### Effective electron mass, minimum direct gap and mean nearest-neighbour distance of crystals that contain gold

Calculations with PBE, run in VASP, supply the effective electron mass, minimum direct gap and mean nearest-neighbour distance of the 8 crystals that contain gold in the table.

```
crystal	electron mass (mₑ)	minimum direct gap (eV)	mean nearest-neighbour distance (Å)
Li4AuF5 (R-3m)	2.15	1.08	2.0802
KAuO5 (Ibam)	1.38	1.78	1.7550
CsAuC2N2 (R-3)	0.93	3.77	1.6561
NaSc2AuO4 (C2/m)	0.71	2.78	2.0773
Na3AuBr4 (I4/mmm)	0.40	1.97	2.9220
CsAu (CsCl type)	0.27	1.76	3.7879
Rb5AuSb2 (R-3m)	0.18	0.83	3.3628
Al2Au2TeSe3 (C2)	0.14	0.92	2.4888
```

A larger mean nearest-neighbour distance usually goes with a smaller effective electron mass, although the trend is not strict. One exception involves Li4AuF5 and CsAuC2N2. Although Li4AuF5 has the larger mean nearest-neighbour distance, with 2.0802 Å against 1.6561 Å, its effective electron mass of 2.15 mₑ is larger than that of CsAuC2N2, 0.93 mₑ. A further exception involves CsAu and Al2Au2TeSe3. The mean nearest-neighbour distance of CsAu is larger than that of Al2Au2TeSe3 (3.7879 Å versus 2.4888 Å), but the effective electron mass of CsAu, at 0.27 mₑ, is larger than the 0.14 mₑ of Al2Au2TeSe3. Li4AuF5 and NaSc2AuO4 have nearly the same mean nearest-neighbour distance, 2.0802 Å and 2.0773 Å, but their effective electron mass differs clearly: 2.15 mₑ against 0.71 mₑ. Of all entries, CsAu shows the largest mean nearest-neighbour distance (3.7879 Å), while CsAuC2N2 shows the smallest (1.6561 Å).